**Work function, maximum atomic spin moment and surface energy across films that contain copper**

We look at 16 films that contain copper. Their work function, maximum atomic spin moment and surface energy were calculated with PBEsol. The code was VASP 6.6.1.

```
crystal,crystal structure,film,work function (eV),max. spin moment of an atom (μB),surface energy (J/m²)
Mn2Cu3(100),C2/m,3.7 Å,4.149,3.8,1.94
FeCu(11-20),R-3m,4.9 Å,4.320,2.8,2.25
FeNiCu(11-20),P3m1,3.7 Å,4.384,2.9,2.34
Co3Cu2(001),C2/m,7.9 Å,4.500,1.7,2.37
Ni2Cu2Ru(001),C2/m,8.1 Å,4.531,0.8,2.10
CoCu2(100),I4/mmm,3.7 Å,4.536,1.8,2.12
Co2Cu(10-10),P-3m1,8.5 Å,4.590,1.8,2.59
NiCu2(100),Immm,3.7 Å,4.594,0.5,2.19
CoCu4(100),C2/m,7.3 Å,4.771,1.5,2.06
Ni2Cu3(100),C2/m,3.6 Å,4.827,0.5,2.22
RbCuBr3(010),Pbcn,18.3 Å,4.923,0.4,0.10
CuSnO2(100),I4mm,5.8 Å,4.926,0.0,0.59
CrCuSe2(11-20),R3m,5.5 Å,4.958,3.1,0.60
NiCuRu(010),Imm2,7.2 Å,5.091,0.7,2.41
Ni3Cu(111),Cu3Au type,10.1 Å,5.154,0.5,2.13
CuRu3(111),Cu3Au type,4.3 Å,5.240,0.3,1.99
```

Mn2Cu3(100) has the largest maximum atomic spin moment, at 3.8 μB. CuSnO2(100) has the smallest, at 0.0 μB. Crystals with a larger work function mostly have a smaller maximum atomic spin moment. The tendency does not hold for CrCuSe2(11-20) and Ni2Cu2Ru(001). The work function is 4.958 eV for CrCuSe2(11-20) and 4.531 eV for Ni2Cu2Ru(001). The maximum atomic spin moment is 3.1 μB for CrCuSe2(11-20) and 0.8 μB for Ni2Cu2Ru(001), so larger for CrCuSe2(11-20). The mean maximum atomic spin moment is 0.6 μB for the 3 crystals that contain ruthenium, and 1.6 μB for the others. RbCuBr3(010) and CrCuSe2(11-20) have nearly the same work function: 4.923 eV and 4.958 eV. Their maximum atomic spin moment differs clearly: 0.4 μB against 3.1 μB.